### Table of band gap, Fermi velocity and volume per atom: crystals of space group R-3m

For 14 crystals of space group R-3m, the band gap, Fermi velocity and volume per atom below were computed with WC using SIESTA.

| crystal | band gap (eV) | mean Fermi velocity (×10⁵ m/s) | volume per atom (Å³) |
|---|---|---|---|
| InCu | 0.0 | 11.875 | 17.524 |
| HgAsSe2 | 0.0 | 7.673 | 22.895 |
| LiPd | 0.0 | 7.493 | 13.553 |
| Hf2AlC | 0.0 | 5.460 | 16.330 |
| ZrTaSi2 | 0.0 | 5.098 | 17.838 |
| TaAl | 0.0 | 4.890 | 16.957 |
| ZnNi | 0.0 | 4.300 | 11.611 |
| TiMo | 0.0 | 4.169 | 15.848 |
| Ti2AlC | 0.0 | 3.953 | 13.825 |
| NiRu | 0.0 | 3.655 | 12.126 |
| NiRh | 0.0 | 3.237 | 12.294 |
| NiPd | 0.0 | 2.895 | 12.797 |
| NiAgO2 | 0.0 | 2.440 | 11.204 |
| Cd2NF | 0.0 | 2.334 | 14.300 |

Of all entries, HgAsSe2 has the largest volume per atom, at 22.895 Å³, while NiAgO2 has the smallest, at 11.204 Å³. The volume per atom mostly rises with the Fermi velocity: a higher Fermi velocity tends to come with a larger volume per atom.

ZnNi goes against this: its Fermi velocity is higher than that of Cd2NF (4.300 ×10⁵ m/s against 2.334 ×10⁵ m/s), yet its volume per atom is smaller (11.611 Å³ against 14.300 Å³). The 5 crystals that contain nickel average 12.006 Å³ in volume per atom, the others 16.563 Å³.